The table lists the elastic constant C11, lattice parameter a, elastic constant C12 and shear modulus of 11 crystals with the rock-salt structure, calculated with PBEsol in ABINIT.

```
crystal  C11 (GPa)  a (Å)  C12 (GPa)  shear modulus (GPa)
NbC          715.3  4.452     124.40                  214
HfN          653.0  4.497     110.56                  172
HfC          543.5  4.610     107.00                  192
YN           347.6  4.856      82.57                  129
GeS          199.8  5.341       8.37                   54
CaS          138.6  5.634      23.01                   42
LiH           90.5  3.980      10.46                   45
NaH           47.3  4.794      12.32                   20
KH            31.9  5.604       6.12                   11
RbH           28.2  5.926       4.58                    9
CsH           26.2  6.251       2.01                    7
```

Values of lattice parameter a range from 3.980 Å for LiH to 6.251 Å for CsH. Crystals with a higher shear modulus tend to have a smaller lattice parameter a.

The trend does not hold for HfC and LiH, among others: HfC has the higher shear modulus of the two (192 GPa against 45 GPa) but a larger lattice parameter a (4.610 Å against 3.980 Å). In the series LiH 3.980 Å, NaH 4.794 Å, KH 5.604 Å, RbH 5.926 Å, CsH 6.251 Å, one element moves down its group, and the lattice parameter a increases with every step.